# Computed maximum zone-centre phonon frequency without LO shift, mean nearest-neighbour distance and minimum optical phonon frequency for a set of crystals that contain tantalum

We calculated the maximum zone-centre phonon frequency without LO shift, mean nearest-neighbour distance and minimum optical phonon frequency of 8 crystals that contain tantalum with PET-MAD-S 1.6 in UPET. The results are collected in the table below.

| crystal | structure | max. phonon at Γ, no LO shift (cm⁻¹) | mean nearest-neighbour distance (Å) | min. optical phonon at Γ (cm⁻¹) |
|---|---|---|---|---|
| HfTa2 | cubic Laves | 207 | 2.9410 | 96 |
| Zr2Ta3C5 | I4/mmm | 618 | 2.2345 | 77 |
| TaWGe | P3m1 | 248 | 2.6427 | 85 |
| TaW2N3 | P-6m2 | 454 | 2.1889 | 76 |
| TiTaCN | Cm | 658 | 2.1482 | 101 |
| TaAl2WN4 | P3m1 | 844 | 1.9161 | 46 |
| Hf3TaC4 | Pm-3m | 577 | 2.2941 | 123 |
| Hf2TaNbSi4 | Pmmm | 368 | 2.6357 | -127 |

Of all crystals in the table, HfTa2 has the largest mean nearest-neighbour distance and TaAl2WN4 the smallest. As a rule of thumb for this table, the higher the maximum zone-centre phonon frequency without LO shift, the smaller the mean nearest-neighbour distance. Not every pair of crystals follows it. The tendency does not hold for Zr2Ta3C5 and TaW2N3. For Zr2Ta3C5, the maximum zone-centre phonon frequency without LO shift is 618 cm⁻¹ and the mean nearest-neighbour distance is 2.2345 Å. For TaW2N3, they are 454 cm⁻¹ and 2.1889 Å. So Zr2Ta3C5 has the higher maximum zone-centre phonon frequency without LO shift but the larger mean nearest-neighbour distance. Negative values in the phonon table are the usual way of writing imaginary frequencies. Their presence means the structure, as given, is not a stable one.